### Refractive index at 193 nm and reflectance at 589 nm of crystals of two elements, calculated

We calculated refractive index at 193 nm and reflectance at 589 nm for 9 crystals of two elements. The runs used PBEsol in Elk 10.4.9. Results are in the table. Structures were not relaxed in these runs. They had been relaxed earlier with r2SCAN. Mean atomic mass is included for reference. It is derived from the formula alone.

```
crystal   structure  refractive index at 193 nm  mean atomic mass (u)  reflectance at 589 nm (%)
PbO2         rutile                       2.083                 79.73                      20.84
TaPt      CsCl type                       1.767                188.01                      80.15
Al2Mo3       P4/mbm                       1.651                 68.36                      49.92
Ga2Mo3       P4/mbm                       1.587                 85.46                      49.70
VPt       CsCl type                       1.508                123.01                      53.98
NbPt      CsCl type                       1.506                143.99                      66.55
Pd3Sn    Cu3Au type                       1.419                109.49                      68.85
CdS       rock salt                       1.396                 72.23                      32.78
InTe      rock salt                       1.179                121.21                      58.62
```

Sorting by mean atomic mass roughly sorts by reflectance at 589 nm too. A higher mean atomic mass mostly means a higher reflectance at 589 nm. PbO2 and Al2Mo3 go against this. PbO2 has the higher mean atomic mass (79.73 u against 68.36 u), yet its reflectance at 589 nm is lower: 20.84 % against 49.92 %. Compare also VPt with Pd3Sn. The mean atomic mass is higher for VPt (123.01 u) than for Pd3Sn (109.49 u). The reflectance at 589 nm does not follow. It is lower for VPt (53.98 %) than for Pd3Sn (68.85 %). The series VPt 53.98 %, NbPt 66.55 %, TaPt 80.15 % replaces one element by the next one down its group. Each step raises the reflectance at 589 nm.